Density, mean nearest-neighbour distance and bulk modulus across crystals that contain tantalum

We now look at 12 crystals that contain tantalum. Their density, mean nearest-neighbour distance and bulk modulus, as given below, come from PBEsol calculations carried out in the unnamed code.

```
crystal	structure	density (g/cm³)	mean nearest-neighbour distance (Å)	bulk modulus (GPa)
Sr3TaAl3Si2O14	P321	4.6	1.811	103
Ti2TaWSi4	Pmm2	8.0	2.607	177
Ti3TaMn4	Fmmm	8.7	2.560	214
Ta3Al5	P4/mmm	8.8	2.786	149
Ta2Al3Ni	R-3m	9.6	2.582	181
TaSeN	P4/nmm	11.1	2.341	197
Ta2Nb2C3	R3m	11.4	2.184	284
TaMoC2	Pmm2	11.7	2.201	338
Ta3NbC4	I4/mmm	13.0	2.216	340
Ta4WMo5	P4/mmm	14.3	2.750	258
Ta7In	Im-3m	16.0	2.854	197
Ta2NbW5	I4/mmm	17.5	2.759	277
```

There is a general tendency for the bulk modulus to be higher in crystals whose density is higher. Not every pair follows this. Although Ta7In has a higher density than Ta2Nb2C3 (16.0 g/cm³ against 11.4 g/cm³), its bulk modulus is lower (197 GPa against 284 GPa). Among these crystals, Ta2NbW5 has the highest density, at 17.5 g/cm³, and Sr3TaAl3Si2O14 the lowest density, at 4.6 g/cm³.